# The density and Debye temperature of crystals that contain hydrogen

For 13 crystals that contain hydrogen, we calculated the density and Debye temperature with PET-OMAD-S, using UPET 0.3.1. The results are collected in the table that follows. One column is different in kind: the mean atomic mass is simply worked out from the formula of each crystal.

```
crystal  structure  mean atomic mass (u)  density (g/cm³)  elastic Debye temperature (K)
Cs2HF       P4/mmm                    71            4.283                          160.1
CsRbH2      P4/mmm                    55            3.205                          171.0
Na4HI3       Pm-3m                    59            3.249                          185.4
Li4HI3       Pm-3m                    51            3.645                          231.3
K2HCl         R-3m                    29            1.791                          257.4
Ba2RuH6      Fm-3m                    42            5.045                          274.8
K4H3Cl       Pm-3m                    24            1.564                          288.9
RbLiH2      P4/mmm                    24            2.073                          298.7
K4H3F        Pm-3m                    22            1.774                          307.2
K3NaH4       Pm-3m                    18            1.484                          338.4
TiNbH4      P4/mmm                    24            5.503                          353.9
Na4H3Cl      Pm-3m                    16            1.559                          413.1
Li4H3Cl      Pm-3m                     8            1.215                          710.2
```

There is a general tendency in the table for a higher mean atomic mass to go along with a lower Debye temperature. One exception is TiNbH4. Its mean atomic mass of 24 u is higher than the 22 u of K4H3F, but its Debye temperature, at 353.9 K, is higher than that of K4H3F, at 307.2 K. If we separate the 4 crystals that contain chlorine from the rest, the mean Debye temperature comes to 417.4 K for that group and 257.9 K for the others.